# Table of maximum atomic spin moment and maximum gap near the Fermi level for point defects in crystals that contain silicon

Below are B3LYP values of maximum atomic spin moment and maximum gap near the Fermi level for 8 point defects in crystals that contain silicon, all calculated with VASP. Crystal structures were taken from earlier PBEsol relaxations.

| crystal | crystal structure | defect | max. spin moment of an atom (μB) | max. gap near the Fermi level (eV) |
|---|---|---|---|---|
| Li2TiSiO5 | P4/nmm | Li-on-Ti antisite, cell of 36 atoms | 1.229 | 3.876 |
| AlCuSi2O6 | C2/c | Hg-doped, cell of 40 atoms | 0.418 | 2.390 |
| SiO2 | I4_1/amd | Ag-doped, cell of 30 atoms | 0.384 | 4.599 |
| TiSiC2 | P3m1 | N-doped, −1.5% biaxial strain in the (0001) plane, cell of 32 atoms | 0.128 | 1.335 |
| SiGeO4 | P-42_1m | Ge vacancy, cell of 23 atoms | 0.515 | 3.062 |
| Si2GeN4 | Pm | Ge vacancy (site 1 of 2), cell of 27 atoms | 0.794 | 2.819 |
| ZrSiC2 | P6_3mc | 12.5% Sc, +1% biaxial strain in the (0001) plane | 0.098 | 1.464 |
| Li4Mg2SiSn | Cmm2 | Si vacancy, cell of 31 atoms | 0.000 | 0.398 |

The Si vacancy in Li4Mg2SiSn sits at the bottom of the maximum gap near the Fermi level range with 0.398 eV, and Ag-doped SiO2 at the top with 4.599 eV. In most cases, the larger the maximum gap near the Fermi level, the larger the maximum atomic spin moment.

Compared with the Ge vacancy in Si2GeN4, Ag-doped SiO2 has a larger maximum gap near the Fermi level (4.599 eV versus 2.819 eV) and yet a smaller maximum atomic spin moment (0.384 μB versus 0.794 μB). Grouping the crystals by whether they contain oxygen gives a mean maximum gap near the Fermi level of 3.482 eV for the 4 that do and 1.504 eV for the others.